## Crystals of space group Pm: transverse speed of sound, maximum zone-centre phonon frequency without LO shift and Poisson's ratio from calculation

For 8 crystals of space group Pm, the transverse speed of sound, maximum zone-centre phonon frequency without LO shift and Poisson's ratio were calculated with PET-OMat-S in UPET, and the table gathers the results. A calculation can describe a crystal without showing that it can be made. Some of the crystals here exist only on paper.

\begin{tabular}{lrrr}
\hline
crystal & transverse speed of sound (km/s) & max. phonon at Γ, no LO shift (cm⁻¹) & Poisson's ratio \\
\hline
Sc2Ga3InN6 & 3.6 & 617 & 0.3145 \\
TaSbO5 & 3.2 & 857 & 0.3336 \\
MgCdCo2O4 & 2.4 & 517 & 0.3827 \\
ZrHf3Si3Ge & 3.0 & 382 & 0.2546 \\
Mg2CdCoO4 & 2.8 & 568 & 0.3570 \\
Al3BP2N2 & 5.2 & 830 & 0.2623 \\
MgCu3O4 & 2.1 & 551 & 0.3861 \\
Cu5Au3Sn8 & 1.7 & 231 & 0.3431 \\
\hline
\end{tabular}

Of all the crystals listed, MgCu3O4 has the highest Poisson's ratio (0.3861) and ZrHf3Si3Ge the lowest Poisson's ratio (0.2546). As a rule, though not without exceptions, the Poisson's ratio is lower where the transverse speed of sound is higher. The rule does not hold for every pair. Sc2Ga3InN6 has a higher transverse speed of sound than ZrHf3Si3Ge (3.6 km/s against 3.0 km/s), yet a higher Poisson's ratio (0.3145 against 0.2546). MgCdCo2O4 and Cu5Au3Sn8 likewise do not follow the rule. The transverse speed of sound of MgCdCo2O4 is 2.4 km/s and thus higher than that of Cu5Au3Sn8 at 1.7 km/s, whereas the Poisson's ratio of MgCdCo2O4, 0.3827, is higher than that of Cu5Au3Sn8, 0.3431. Those that contain magnesium, 3 in all, reach a mean Poisson's ratio of 0.3753, while the remaining crystals average 0.3016.